The table below lists the longitudinal speed of sound, lattice parameter a and transverse speed of sound of 14 crystals with the rock-salt structure, all calculated with PBE in GPAW.

```
crystal,longitudinal speed of sound (km/s),a (Å),transverse speed of sound (km/s)
MgSe,5.32,5.504,3.2
AlN,11.62,4.078,7.3
LaBi,3.26,6.661,1.8
ScP,7.38,5.311,4.4
KH,4.45,5.689,2.7
BaS,4.22,6.443,2.4
LaP,5.10,6.054,3.0
ScBi,3.61,6.026,2.0
NaCl,4.54,5.679,2.6
InN,5.92,4.697,3.4
CrN,7.49,4.146,4.1
GeSe,4.62,5.653,2.9
YBi,3.49,6.327,2.0
HfN,5.94,4.549,3.4
```

If we order the crystals by transverse speed of sound, the longitudinal speed of sound mostly increases along the list as well. Check ScP and CrN for yourself. ScP has the higher transverse speed of sound (4.4 km/s, against 4.1 km/s for CrN), yet its longitudinal speed of sound (7.38 km/s) is lower than that of CrN (7.49 km/s). In the series ScBi 3.61 km/s, YBi 3.49 km/s, LaBi 3.26 km/s, only one element changes, and the longitudinal speed of sound decreases every time it is replaced by the next heavier one. The highest longitudinal speed of sound in the table is that of AlN, at 11.62 km/s. At the other end stands LaBi, with 3.26 km/s.